Values of change in volume per atom, density of states near the Fermi level and distance to the site's neighbours are given for 8 point defects in crystals that contain antimony. All were obtained from PBE+D3(BJ) calculations performed with GPAW.

```
crystal      crystal structure                      defect  change in volume (%)  DOS within 0.4 eV of the Fermi level (states/eV per atom)  mean distance to neighbours (Å)
VSbSe4                   P-6m2   W-doped, cell of 24 atoms                 -0.24                                                      0.525                           2.5514
GaSbTeSe2                  R3m  Bi-doped, cell of 35 atoms                  0.54                                                      0.186                           3.0011
In2Sb2Te5Se                 Cm                      20% Bi                  0.58                                                      0.366                           3.0940
InSbTe3                    R3m                    8.33% Br                  0.89                                                      0.282                           3.0307
GaCuSb2Te5                P3m1   I-doped, cell of 36 atoms                  1.31                                                      0.325                           3.1639
GaSbTe3                    R3m                    14.3% Pb                  1.94                                                      0.387                           3.1045
VSbS4                    P-6m2  Hf-doped, cell of 24 atoms                  2.88                                                      0.451                           2.5426
Cd6SnSb                 P4/mmm                    16.7% Pb                  4.32                                                      0.420                           3.2519
```

Among the crystals listed, the change in volume per atom gives no clear indication of the density of states near the Fermi level. W-doped VSbSe4 has the highest density of states near the Fermi level in the table, 0.525 states/eV per atom. The lowest value, 0.186 states/eV per atom, belongs to Bi-doped GaSbTeSe2. The 5 crystals in the table that contain tellurium differ in mean density of states near the Fermi level from the others: 0.309 states/eV per atom compared with 0.465 states/eV per atom.